**Crystals of space group R3m compared by density and volume per atom**

Calculated values of density and volume per atom are tabulated for 21 crystals of space group R3m. The method is LDA and the program GPAW. The mean atomic mass is fixed by the formula and is not an output of the calculations.

| crystal | density (g/cm³) | volume per atom (Å³) | mean atomic mass (u) |
|---|---|---|---|
| GePbBi2 | 10.1 | 28.61 | 174 |
| NbTe2 | 7.8 | 24.65 | 116 |
| BiAsTe2S | 7.2 | 26.48 | 114 |
| InAgAsI | 5.9 | 29.64 | 106 |
| SiPbAs2 | 5.8 | 27.57 | 96 |
| GaTlAsP | 6.5 | 24.22 | 95 |
| GaSbAs2 | 5.2 | 27.12 | 85 |
| Al2BiP | 4.9 | 25.06 | 73 |
| GaCuSe2 | 5.7 | 21.13 | 73 |
| InBAsN | 6.2 | 14.35 | 54 |
| GeS | 4.6 | 18.70 | 52 |
| Al2SbP | 3.6 | 23.98 | 52 |
| LiAlPI | 3.2 | 24.65 | 48 |
| K2TaNbO6 | 6.0 | 12.31 | 45 |
| Mg2AsCl | 2.7 | 24.80 | 40 |
| CuSiPS | 3.8 | 17.10 | 39 |
| LiAlPBr | 2.6 | 22.80 | 36 |
| Si2GeC | 4.0 | 14.44 | 35 |
| AlGaO3 | 5.1 | 9.44 | 29 |
| LiAlPCl | 2.0 | 21.22 | 25 |
| Al2O3 | 3.8 | 8.94 | 20 |

On the whole, the mean atomic mass is higher where the volume per atom is larger. Mg2AsCl and GaCuSe2 go against this: Mg2AsCl has the larger volume per atom (24.80 Å³ against 21.13 Å³), yet its mean atomic mass is lower (40 u against 73 u). The volume per atom ranges from 8.94 Å³ for Al2O3 to 29.64 Å³ for InAgAsI. In the series LiAlPCl 21.22 Å³, LiAlPBr 22.80 Å³, LiAlPI 24.65 Å³, only one element changes, going down a group, and the volume per atom rises at each step.